### Calculated volume per atom and maximum atomic spin moment of crystals that contain ruthenium

Listed are 7 crystals that contain ruthenium with their volume per atom and maximum atomic spin moment, all computed at the PBE level in SIESTA.

| crystal | structure | volume per atom (Å³) | max. spin moment of an atom (μB) |
|---|---|---|---|
| CrRuN2 | P3m1 | 11.07 | 1.989 |
| Ca2TiRuO6 | P4/mmm | 11.80 | 0.130 |
| SrRuO3 | P4/mmm | 12.48 | 1.063 |
| CoNiPdRu | Pmmm | 12.98 | 1.870 |
| BaRu2PbO6 | P4_2/mcm | 13.03 | 1.138 |
| FeRu | CsCl type | 13.07 | 2.724 |
| Co2Ru | antifluorite | 14.21 | 0.984 |

No clear link between volume per atom and maximum atomic spin moment appears here. Of these crystals, Co2Ru has the largest volume per atom, at 14.21 Å³, and CrRuN2 the smallest volume per atom, at 11.07 Å³. With PBE, calculated volumes usually come out slightly large and densities correspondingly slightly low. Calculations of this kind do not show whether all of these crystals can be made. Some exist only on paper.